**Table of volume per atom and minimum direct gap for crystals that contain magnesium**

Each of the 15 crystals that contain magnesium in the table was calculated with PBE in GPAW, and the columns give the volume per atom and minimum direct gap that came out.

| crystal | structure | volume per atom (Å³) | minimum direct gap (eV) |
|---|---|---|---|
| Mg2GeSe3 | P-3m1 | 21.7 | 1.2 |
| BaMgTe2O7 | Ama2 | 14.7 | 2.0 |
| CaMgF4 | Cmcm | 13.7 | 5.8 |
| RbLaMgMoO6 | F-43m | 12.8 | 2.0 |
| Mg2ZnO3 | Immm | 9.8 | 3.3 |
| MgZrTa2O8 | Cm | 13.0 | 3.3 |
| MgCdO2 | P4/mmm | 11.9 | 1.9 |
| Mg4CdO5 | Immm | 10.5 | 2.7 |
| MgCd3Te4 | P3m1 | 35.5 | 0.9 |
| Mg4PCl5 | P-62m | 25.0 | 2.7 |
| MgCd2Se3 | I-4m2 | 28.7 | 1.1 |
| MgIn2S4 | spinel | 23.0 | 1.8 |
| MgZn2Te3 | P3m1 | 31.0 | 1.3 |
| MgCdHF3 | Cmcm | 13.0 | 4.4 |
| MgCd3S4 | P3m1 | 25.2 | 1.4 |

A smaller minimum direct gap is usually found in the crystals with a larger volume per atom, although not in every case. An example that breaks the trend is CaMgF4, which has a larger volume per atom than Mg4CdO5 (13.7 Å³ and 10.5 Å³) but a minimum direct gap that is larger (5.8 eV and 2.7 eV). Likewise, Mg4PCl5 has a larger volume per atom than MgCdO2 (25.0 Å³ and 11.9 Å³), whereas its minimum direct gap, 2.7 eV, is larger than the 1.9 eV of MgCdO2. If we split the table into the 3 crystals that contain tellurium and the rest, the mean minimum direct gap comes out at 1.4 eV and 2.6 eV respectively.